**A table of mean nearest-neighbour distance and density of states near the Fermi level for crystals that contain silver**

I calculated the mean nearest-neighbour distance and density of states near the Fermi level of 9 crystals that contain silver with LDA, using CP2K 2026.2, and the values are collected below.

```
crystal,structure,mean nearest-neighbour distance (Å),DOS within 0.2 eV of the Fermi level (states/eV per atom)
AlAgTe2,Amm2,2.7494,0.2
Ti2Ag,I4/mmm,2.7817,0.7
MgCdAg2,Heusler,2.8316,0.3
AlAg,P2/m,2.7124,0.3
Ag2Sn,antifluorite,2.7499,0.4
NiCu4AgBi2,Pm,2.5092,0.4
In2AgSn2,I4/mmm,3.0859,0.4
Al3Co2Ag,P2/m,2.4208,0.5
LaAgSb2,P4/nmm,2.9935,0.3
```

There is no clear pattern connecting the mean nearest-neighbour distance with the density of states near the Fermi level in these data.